For 19 crystals that contain titanium, the net spin moment per atom and degree of spin polarisation near the Fermi level given here were computed with PBE, using Quantum ESPRESSO.

\begin{tabular}{lrr}
\hline
crystal & net moment per atom (μB) & degree of spin polarisation (\%) \\
\hline
TiAg2PbO4 (I-4m2) & 0.019 & 62 \\
Y2TiAlO6 (Fm-3m) & 0.067 & 56 \\
Ti3Al3Ru2 (Pmm2) & 0.071 & 3 \\
TiAlGa2P4 (Pm) & 0.072 & 40 \\
Ti2W2C3N (Fmm2) & 0.072 & 6 \\
LaLu2TiO6 (P3m1) & 0.100 & 100 \\
TiIn3N4 (Pm-3m) & 0.111 & 88 \\
HfTi2VN4 (P2/m) & 0.112 & 5 \\
Hf2TiVN4 (P2/m) & 0.155 & 0 \\
TiNbO4 (R-3m) & 0.167 & 97 \\
BaHfTi2O6 (R32) & 0.171 & 61 \\
KTiS2 (R-3m) & 0.237 & 59 \\
TiWO4 (Imm2) & 0.267 & 34 \\
TiCuBi (P6\_3/mmc) & 0.324 & 16 \\
TiCrO4 (Cmmm) & 0.333 & 100 \\
TiS (zinc blende) & 0.409 & 53 \\
Zr2TiAl (Heusler) & 0.482 & 2 \\
TiSn (P-3m1) & 0.551 & 29 \\
TiFeO3 (Cmcm) & 0.800 & 100 \\
\hline
\end{tabular}

The net spin moment per atom and the degree of spin polarisation near the Fermi level show no clear relation in this table. The crystals TiIn3N4 and HfTi2VN4 have nearly the same net spin moment per atom, 0.111 μB and 0.112 μB, but their degree of spin polarisation near the Fermi level differs clearly, at 88 % and 5 %. A mean degree of spin polarisation near the Fermi level of 76 % is found for the 8 crystals that contain oxygen, compared with 27 % for all other entries.